**Elastic constant C12, band gap and elastic constant C11 of crystals with the zinc-blende structure**

The table lists the elastic constant C12, band gap and elastic constant C11 of 8 crystals with the zinc-blende structure, calculated with WC in SIESTA.

```
crystal  C12 (GPa)  band gap (eV)  C11 (GPa)
InSb         34.82           0.00       62.6
InAs         45.26           0.00       79.2
HfC         165.51           0.19      175.3
ZrC         144.20           0.40      186.8
CdSe         48.64           0.60       66.0
AgI          35.85           1.43       40.1
AlP          63.59           1.44      125.2
CuI          48.07           1.48       62.9
```

No clear connection between band gap and elastic constant C12 appears among the crystals listed.

Keep in mind that WC usually gives band gaps smaller than those measured.